# Calculated density of states near the Fermi level, net spin moment per atom and degree of spin polarisation near the Fermi level for crystals that contain boron

The table below covers 9 crystals that contain boron. The density of states near the Fermi level, net spin moment per atom and degree of spin polarisation near the Fermi level in it were calculated with PBE, using CP2K. The mean atomic mass column is just worked out from the formula of each crystal.

| crystal | structure | DOS within 0.2 eV of the Fermi level (states/eV per atom) | net moment per atom (μB) | mean atomic mass (u) | degree of spin polarisation (%) |
|---|---|---|---|---|---|
| Zr2FeB2 | P4/mbm | 0.369 | 0.1 | 52 | 1.6 |
| FePdB2 | I-4m2 | 0.553 | 0.3 | 46 | 45.0 |
| Co2B | I4/mcm | 0.917 | 0.8 | 43 | 49.7 |
| FeCoB | Fmmm | 0.700 | 1.1 | 42 | 32.5 |
| FeCoB2 | Pmn2_1 | 0.554 | 0.3 | 34 | 64.1 |
| FeB | Pnma | 0.803 | 0.6 | 33 | 53.9 |
| MnWB8 | P2/m | 0.123 | 0.1 | 33 | 11.7 |
| MnMoB8 | P2/m | 0.115 | 0.1 | 24 | 13.6 |
| MnCrB8 | P2/m | 0.147 | 0.1 | 19 | 26.5 |

The degree of spin polarisation near the Fermi level spans from 1.6 % for Zr2FeB2 up to 64.1 % for FeCoB2. So degree of spin polarisation near the Fermi level and density of states near the Fermi level tend to rise together, and a higher degree of spin polarisation near the Fermi level generally means a higher density of states near the Fermi level. Against the trend, FeCoB2 has a higher degree of spin polarisation near the Fermi level than Co2B, 64.1 % against 49.7 %, and a density of states near the Fermi level that is lower, 0.554 states/eV per atom against 0.917 states/eV per atom. We can write down one more exception with MnMoB8 and Zr2FeB2. The degree of spin polarisation near the Fermi level is higher for MnMoB8, 13.6 % compared with 1.6 % for Zr2FeB2. For density of states near the Fermi level, though, the value of MnMoB8, 0.115 states/eV per atom, is lower than the value of Zr2FeB2, 0.369 states/eV per atom. Take the 3 crystals that contain manganese. Their mean degree of spin polarisation near the Fermi level is 17.3 %. For the remaining crystals it's 41.1 %.